In this exercise we look at 12 sulfur interstitials. For each one, the maximum shift of a host atom, gap between filled and empty levels and defect formation energy were calculated with PBE, using VASP 6.6.1.

| crystal | crystal structure | defect | max. shift of a host atom (Å) | gap between filled and empty levels (eV) | defect formation energy (eV) |
|---|---|---|---|---|---|
| Cd5Te4S | R3m | S interstitial, cell of 31 atoms | 1.0 | 0.627 | 0.5 |
| LiTi2SbS6 | R3 | S interstitial, cell of 31 atoms | 0.6 | 0.293 | 0.9 |
| TlBiS2 | R-3m | S interstitial, +1.5% biaxial strain in the (0001) plane, cell of 29 atoms | 0.8 | 0.473 | 1.0 |
| InPS4 | I-4 | S interstitial, cell of 31 atoms | 0.7 | 1.973 | 1.0 |
| Zn2TeS | R3m | S interstitial, cell of 29 atoms | 2.0 | 0.733 | 1.0 |
| ZnCd2Se2S | Imm2 | S interstitial, cell of 31 atoms | 1.1 | 0.702 | 1.1 |
| Cd4Hg2TeS5 | Cm | S interstitial, cell of 25 atoms | 1.1 | 0.221 | 1.2 |
| Mg2SeS | P-4m2 | S interstitial, cell of 33 atoms | 1.1 | 2.424 | 1.2 |
| Cd5Se2S3 | R3m | S interstitial, cell of 31 atoms | 1.1 | 0.472 | 1.4 |
| Zn4TeSe2S | P3m1 | S interstitial, cell of 33 atoms | 1.1 | 0.448 | 1.4 |
| KCrS2 | R-3m | S interstitial, cell of 29 atoms | 0.7 | 1.211 | 1.7 |
| MnS | I-4m2 | S interstitial, cell of 33 atoms | 0.5 | 0.000 | 2.8 |

If we sort the crystals by gap between filled and empty levels, the maximum shift of a host atom values come out in no recognisable order.

These are neutral defects, and the energies count atoms as exchanged with the pure elements.